**Computed values of lattice parameter a, refractive index, formation energy and static permittivity for crystals of space group R3**

For 11 crystals of space group R3, the table gives the lattice parameter a, refractive index, formation energy and static permittivity as calculated with r2SCAN in the unnamed code.

| crystal | a (Å) | long-wavelength refractive index | formation energy (eV/atom) | static relative permittivity |
|---|---|---|---|---|
| ScGa5N6 | 5.621 | 2.375 | -0.828 | 10.75 |
| YIn3O6 | 5.572 | 2.061 | -2.317 | 12.88 |
| CaMgSn2O6 | 5.404 | 1.901 | -2.384 | 10.29 |
| LiTa2AgO6 | 5.373 | 2.271 | -2.562 | 53.02 |
| SrCaTi2O6 | 5.332 | 2.084 | -3.367 | 17.32 |
| Mg2TiSnO6 | 5.165 | 2.010 | -2.750 | 14.15 |
| Zn2SiSnO6 | 5.061 | 2.009 | -2.010 | 17.18 |
| MgHfAl2O6 | 5.033 | 1.877 | -3.322 | 12.55 |
| YAl3O6 | 5.021 | 1.866 | -3.368 | 13.44 |
| Cd2SiGeO6 | 5.000 | 1.998 | -1.918 | 12.15 |
| Mg2SiGeO6 | 4.842 | 1.788 | -2.644 | 9.79 |

In most cases, where the refractive index is higher, the lattice parameter a is larger too. Compare Mg2TiSnO6 and CaMgSn2O6: the first has the higher refractive index, 2.010 against 1.901, but its lattice parameter a is smaller, 5.165 Å against 5.404 Å. LiTa2AgO6 and YIn3O6 form a second exception: LiTa2AgO6 has the higher refractive index (2.271 against 2.061), yet its lattice parameter a is smaller (5.373 Å against 5.572 Å). The highest refractive index in the table belongs to ScGa5N6, the lowest refractive index to Mg2SiGeO6.